The table lists 10 crystals of space group P4/nmm. For each one it gives the Poisson's ratio, elastic constant C33 and elastic constant C12. All values were calculated with MACE-MPA-0+D3(BJ) in MACE.

```
crystal      Poisson's ratio  C33 (GPa)  C12 (GPa)
ZrSiSe                0.1943        186         95
LaIO                  0.2012         31         31
ZrSiTe                0.2111        117         78
ZrSiS                 0.2163        275        124
YIO                   0.2426         24         19
Na2GaH4ClO4           0.3034         50         20
YBiS2O                0.3113         96         78
Na2InH4ClO4           0.3358         42         23
LuBiS2O               0.3436         79         69
Na2ScH4ClO4           0.3707         40         27
```

As a rule, a higher elastic constant C12 comes with a higher elastic constant C33. There may be exceptions. Not all crystals follow it. LaIO has a higher elastic constant C12 than Na2GaH4ClO4, 31 GPa versus 20 GPa. Its elastic constant C33, however, is lower: 31 GPa versus 50 GPa. Down one group, with all else fixed: ZrSiS 124 GPa, ZrSiSe 95 GPa, ZrSiTe 78 GPa. The elastic constant C12 decreases at each step. The elastic constant C12 is highest for ZrSiS (124 GPa) and lowest for YIO (19 GPa). 7 crystals in the table contain oxygen. Their mean elastic constant C12 is 38 GPa. For the others, the mean is 99 GPa.